Listed below are 7 crystals of space group Fmmm together with their maximum atomic spin moment and mean nearest-neighbour distance. These values were obtained from PBEsol calculations in VASP.

```
crystal   max. spin moment of an atom (μB)  mean nearest-neighbour distance (Å)
La2FeO4                               3.23                                 2.13
MnFe2                                 2.04                                 2.39
Fe3Co2                                2.38                                 2.41
Fe4Ni                                 2.33                                 2.41
Fe4Pd                                 2.60                                 2.42
Mn2Au                                 3.10                                 2.57
MnHg2Pb2                              2.98                                 2.74
```

Of the crystals in the table, MnHg2Pb2 has the largest mean nearest-neighbour distance, at 2.74 Å, and La2FeO4 has the smallest, at 2.13 Å. The maximum atomic spin moment and the mean nearest-neighbour distance of these crystals do not appear to be related in any clear way.